# Volume per atom and density of crystals that contain arsenic

Calculations with PBE+D3(BJ) in VASP give the volume per atom and density of the 11 crystals that contain arsenic shown in the table. Mean atomic masses derive from the formulas, not from the calculations.

```
crystal	structure	volume per atom (Å³)	density (g/cm³)	mean atomic mass (u)
TiAs	Cmmm	15.8	6.46	61
TiAs	P6_3/mmc	16.7	6.10	61
SrPd2As2	I4/mmm	19.5	7.67	90
BaMgAsF	P4/nmm	22.9	4.62	64
SnAs	rock salt	23.5	6.84	97
In3As	Cu3Au type	24.4	7.13	105
SnAs2Se2	P-3m1	28.5	4.97	85
Ca3AsP	Pm-3m	29.2	2.57	45
GaAs	Amm2	31.0	3.87	72
RbAs8	P-3m1	35.3	3.58	76
Rb2As	I4/mmm	36.6	3.71	82
```

In most cases the volume per atom is smaller where the density is higher. In3As departs from this: its density is higher than that of TiAs (P6_3/mmc) (7.13 g/cm³ against 6.10 g/cm³), yet its volume per atom is larger (24.4 Å³ against 16.7 Å³). That In3As is denser than TiAs (P6_3/mmc) while having the larger volume per atom follows from its mean atomic mass, 105 u against 61 u. The volume per atom ranges from 15.8 Å³ for TiAs (Cmmm) to 36.6 Å³ for Rb2As.